12 crystals of space group R-3m, density, Poisson's ratio, entropy at 298 K and Grüneisen parameter. All values calculated with PET-OMAD-S in UPET.

\begin{tabular}{lrrrr}
\hline
crystal & density (g/cm³) & Poisson's ratio & entropy at 298 K (J/(K·mol of atoms)) & Grüneisen parameter at 300 K \\
\hline
Y2HfB6 & 7.027 & 0.141 & 14.79 & 1.451 \\
TaNb2B6 & 8.768 & 0.209 & 14.39 & 1.922 \\
InTlS2 & 6.795 & 0.299 & 40.89 & 1.813 \\
Ba2CuBrO2 & 4.882 & 0.364 & 36.70 & 1.110 \\
RbLaSe2 & 4.785 & 0.283 & 46.52 & 0.870 \\
LuZr2B6 & 7.615 & 0.167 & 14.44 & 2.635 \\
LuHf2B6 & 10.957 & 0.181 & 16.03 & 1.540 \\
Bi4S3 & 8.085 & 0.314 & 45.17 & 0.726 \\
ZrTi2B6 & 5.144 & 0.134 & 10.65 & 0.954 \\
TiAl2B6 & 3.646 & 0.209 & 11.03 & 1.843 \\
NaYSe2 & 4.487 & 0.234 & 37.84 & 1.790 \\
YSc2InN4 & 5.919 & 0.236 & 19.22 & 2.024 \\
\hline
\end{tabular}

Poisson's ratio ranges from 0.134 for ZrTi2B6 to 0.364 for Ba2CuBrO2. In most cases, the higher the entropy at 298 K, the higher the Poisson's ratio.

Compare Y2HfB6 and TiAl2B6: entropy at 298 K 14.79 J/(K·mol of atoms) against 11.03 J/(K·mol of atoms), Poisson's ratio 0.141 against 0.209. Here the higher entropy at 298 K comes with a Poisson's ratio that is lower. Likewise, RbLaSe2 has a higher entropy at 298 K than Ba2CuBrO2 (46.52 J/(K·mol of atoms) against 36.70 J/(K·mol of atoms)) and still a lower Poisson's ratio (0.283 against 0.364). Mean Poisson's ratio: 0.173 for the 6 crystals that contain boron, 0.288 for the rest.